## Calculated mean nearest-neighbour distance and maximum atomic spin moment of crystals of three elements

The table lists mean nearest-neighbour distance and maximum atomic spin moment for 10 crystals of three elements, calculated with LDA in CP2K. The atomic mass column is taken from the chemical formula alone.

| crystal | structure | mean nearest-neighbour distance (Å) | max. spin moment of an atom (μB) | mean atomic mass (u) |
|---|---|---|---|---|
| Mg2NiO3 | Immm | 2.07 | 1.39 | 26 |
| Mn3PO7 | R3m | 1.70 | 3.85 | 28 |
| VFe2Si | Heusler | 2.39 | 0.44 | 48 |
| Mn2AsN | P-6m2 | 2.10 | 1.26 | 50 |
| CsMn2P2 | I4/mmm | 2.49 | 1.94 | 61 |
| MnHgS2 | R3m | 2.39 | 4.63 | 80 |
| CrInBr3 | P2_1/c | 2.62 | 4.01 | 81 |
| LaCo2As2 | I4/mmm | 2.48 | 0.80 | 81 |
| InNiBr3 | Pnma | 2.60 | 1.25 | 83 |
| Mn2BiAs | P-6m2 | 2.57 | 3.33 | 98 |

The mean atomic mass does not follow the maximum atomic spin moment in any clear way here. MnHgS2 has the largest maximum atomic spin moment in the table, 4.63 μB, and VFe2Si the smallest, 0.44 μB.